For each of 8 films with (110) faces, the table gives the density of states near the Fermi level and surface energy as calculated with PBEsol in VASP.

| crystal | crystal structure | film | DOS within 0.2 eV of the Fermi level (states/eV per atom) | surface energy (J/m²) |
|---|---|---|---|---|
| AgSe(110) | zinc blende | 8.3 Å | 0.9 | 0.3 |
| NaScCdHg(110) | P4mm | 7.4 Å | 1.0 | 0.8 |
| MgSc2Al(110) | Heusler | 7.3 Å | 0.9 | 1.4 |
| LaO(110) | rock salt | 9.0 Å | 0.7 | 1.5 |
| Nb2GaRh(110) | Pmmm | 4.6 Å | 1.1 | 2.0 |
| Ti(110) | fcc | 4.3 Å | 1.5 | 2.1 |
| RuOsB4(110) | Pmm2 | 9.7 Å | 0.3 | 2.4 |
| TiRh2W(110) | P4/mmm | 9.8 Å | 1.1 | 2.8 |

No clear link between the surface energy and the density of states near the Fermi level appears in these data. Of all the entries, TiRh2W(110) has the highest surface energy, at 2.8 J/m². The lowest surface energy, 0.3 J/m², is found for AgSe(110).